Crystals of space group I4/mmm: elastic constant C33, transverse speed of sound, Young's modulus and elastic constant C11

For 18 crystals of space group I4/mmm, the elastic constant C33, transverse speed of sound, Young's modulus and elastic constant C11 were calculated with PET-OMat-S using UPET, and the results are given below.

| crystal | C33 (GPa) | transverse speed of sound (km/s) | Young's modulus (GPa) | C11 (GPa) |
|---|---|---|---|---|
| Na5Sr2Bi3 | 24.7 | 1.529 | 24.77 | 31.0 |
| BaAg2Se2 | 77.0 | 1.622 | 46.57 | 81.3 |
| Fe2CoPd | 218.5 | 2.318 | 131.06 | 160.6 |
| ZrAl3 | 186.8 | 4.309 | 182.20 | 191.6 |
| AlCo2Cu2 | 160.8 | 2.643 | 146.98 | 194.9 |
| InNi3 | 187.3 | 2.376 | 141.70 | 204.8 |
| Cu8Ru | 175.8 | 2.308 | 133.66 | 233.5 |
| Co3Ni2Si10 | 202.3 | 3.303 | 144.72 | 234.5 |
| MnFe3Pd4 | 221.3 | 2.517 | 159.76 | 238.5 |
| TiCo2Si2 | 302.0 | 3.607 | 195.87 | 248.8 |
| AlCu3Pt4 | 207.8 | 2.040 | 167.54 | 266.9 |
| Pd3Pt5 | 244.8 | 1.592 | 123.95 | 296.1 |
| TaNi3 | 310.8 | 2.739 | 238.84 | 300.6 |
| CoNi2Cu2 | 223.0 | 2.782 | 184.79 | 306.1 |
| Fe2Ni | 310.0 | 2.414 | 131.87 | 318.0 |
| YSc2AlN4 | 399.2 | 5.318 | 317.29 | 318.6 |
| Pt5Ir4 | 374.3 | 2.171 | 267.63 | 392.2 |
| NbW4 | 438.8 | 2.603 | 296.36 | 447.1 |

As a tendency, the transverse speed of sound increases with the Young's modulus, so crystals with a higher Young's modulus mostly show a higher transverse speed of sound. An exception is Pt5Ir4, whose Young's modulus of 267.63 GPa is higher than that of Co3Ni2Si10 (144.72 GPa), while its transverse speed of sound, 2.171 km/s, is lower than that of Co3Ni2Si10, 3.303 km/s. The highest transverse speed of sound belongs to YSc2AlN4, at 5.318 km/s, while Na5Sr2Bi3 has the lowest, at 1.529 km/s.